The volume per atom and density reported here for 18 crystals that contain arsenic are calculated values. I obtained them with PET-MAD-S 1.6, as implemented in UPET 0.3.1, and list them in the table. The mean atomic mass follows from the formula and does not depend on the calculations.

<table>
<tr><th>crystal</th><th>volume per atom (Å³)</th><th>mean atomic mass (u)</th><th>density (g/cm³)</th></tr>
<tr><td>GaIn2As3 (Imm2)</td><td>26.5</td><td>87.4</td><td>5.48</td></tr>
<tr><td>Ga3SbAsP (Imm2)</td><td>23.8</td><td>72.8</td><td>5.08</td></tr>
<tr><td>In6Sb3As2P (Cm)</td><td>31.1</td><td>102.9</td><td>5.50</td></tr>
<tr><td>PdAsSe (P2_13)</td><td>19.4</td><td>86.8</td><td>7.44</td></tr>
<tr><td>MgAuAs (P6_3mc)</td><td>19.4</td><td>98.7</td><td>8.45</td></tr>
<tr><td>GaCuAsBr (R3m)</td><td>23.3</td><td>72.0</td><td>5.14</td></tr>
<tr><td>Ga3As2N (P3m1)</td><td>18.8</td><td>62.2</td><td>5.49</td></tr>
<tr><td>GaIn3As4 (Cm)</td><td>27.0</td><td>89.2</td><td>5.49</td></tr>
<tr><td>GaSbAsP (R3m)</td><td>28.2</td><td>74.3</td><td>4.38</td></tr>
<tr><td>Al2Ga2AsP3 (Pm)</td><td>21.0</td><td>45.2</td><td>3.58</td></tr>
<tr><td>W4MoAs4C (P3m1)</td><td>14.8</td><td>114.3</td><td>12.85</td></tr>
<tr><td>In4Sb2AsP (P-42m)</td><td>30.8</td><td>101.1</td><td>5.45</td></tr>
<tr><td>BeCuSn2As4 (I-4)</td><td>23.0</td><td>76.2</td><td>5.50</td></tr>
<tr><td>AlGa2In2As5 (Imm2)</td><td>25.0</td><td>77.1</td><td>5.12</td></tr>
<tr><td>MgCuAsCl (I-4m2)</td><td>19.4</td><td>49.6</td><td>4.25</td></tr>
<tr><td>GaIn2AsP2 (I-4m2)</td><td>24.6</td><td>72.7</td><td>4.90</td></tr>
<tr><td>Al3As2P (Cmc2_1)</td><td>22.1</td><td>43.6</td><td>3.27</td></tr>
<tr><td>ZnGaHgAs2 (P2/m)</td><td>21.1</td><td>97.1</td><td>7.64</td></tr>
</table>

In this set, the density is highest for W4MoAs4C and lowest for Al3As2P, at 12.85 g/cm³ and 3.27 g/cm³ respectively. As a rule, though not without exception, a crystal with a higher mean atomic mass also has a higher density here. An exception is In4Sb2AsP: its mean atomic mass of 101.1 u is higher than that of PdAsSe (86.8 u), but its density is lower, 5.45 g/cm³ compared with 7.44 g/cm³. The volume per atom of In4Sb2AsP is 30.8 Å³, against 19.4 Å³ for PdAsSe. This difference is why In4Sb2AsP is the less dense crystal, even though its atoms are the heavier ones. The comparison of AlGa2In2As5 with Ga3As2N runs against the tendency too: the mean atomic mass is higher for AlGa2In2As5 (77.1 u) than for Ga3As2N (62.2 u), but the density of AlGa2In2As5 (5.12 g/cm³) is lower than the 5.49 g/cm³ I calculate for Ga3As2N. That AlGa2In2As5 is less dense than Ga3As2N even though its atoms are heavier is explained by the space they occupy, 25.0 Å³ per atom compared with 18.8 Å³ for Ga3As2N. The 3 crystals that contain aluminium have a mean density of 3.99 g/cm³, compared with 6.20 g/cm³ for the remaining ones.

The calculations do not indicate which of these crystals can be synthesized, and some of them are purely hypothetical.